I run PET-OMat-S calculations in UPET for 10 crystals of space group Pm-3m that contain nitrogen, and the table shows the resulting longitudinal speed of sound, lattice parameter a and density.

```
crystal  longitudinal speed of sound (km/s)  a (Å)  density (g/cm³)
Sc4CN3                                  9.0  4.559             4.10
Zr4CN3                                  7.9  4.624             7.04
Zr3TiN4                                 7.8  4.529             6.75
Zr3HfN4                                 6.9  4.580             8.78
Sc3InN                                  6.6  4.473             4.89
Cr3GaN                                  6.6  3.827             7.10
Sc3SnN                                  6.2  4.464             4.99
Ho3YN4                                  5.9  4.883             9.13
TlMo3N                                  5.6  4.194            11.39
MnIr3N                                  4.5  4.086            15.72
```

Crystals with a higher longitudinal speed of sound mostly have a lower density, though not without exception. Zr4CN3 and Sc3InN go against this: Zr4CN3 has the higher longitudinal speed of sound (7.9 km/s against 6.6 km/s), yet its density is higher, 7.04 g/cm³ against 4.89 g/cm³. Of all the crystals here, MnIr3N comes out with the highest density (15.72 g/cm³), while Sc4CN3 has the lowest (4.10 g/cm³).